### Crystals that contain silicon, densities of states near the Fermi level

Calculated densities of states near the Fermi level for 11 crystals that contain silicon (WC, Elk 10.4.9). Geometries: taken from a prior relaxation with PBE. The column of mean atomic mass was worked out from the formulae, not calculated.

| crystal | DOS within 0.2 eV of the Fermi level (states/eV per atom) | mean atomic mass (u) |
|---|---|---|
| ZrHf3Si4 (Pm) | 0.23 | 92.38 |
| HfTaSi2Ge2 (C2) | 0.29 | 93.48 |
| SrAg2Si2 (I4/mmm) | 0.30 | 71.91 |
| NiSi2 (fluorite) | 0.30 | 38.29 |
| Co3NiSi4 (R3) | 0.40 | 43.48 |
| MoSiC2 (P6_3mc) | 0.45 | 37.01 |
| WSiC2 (P6_3mc) | 0.47 | 58.99 |
| TiNbSi2 (P-6m2) | 0.49 | 49.24 |
| HfNi2Si2 (I4/mmm) | 0.53 | 70.41 |
| Hf2TaVSi4 (Pmmm) | 0.54 | 87.65 |
| IrRuSi4 (P4/mmm) | 0.56 | 67.61 |

Between the mean atomic mass and the density of states near the Fermi level there is no clear connection in this set.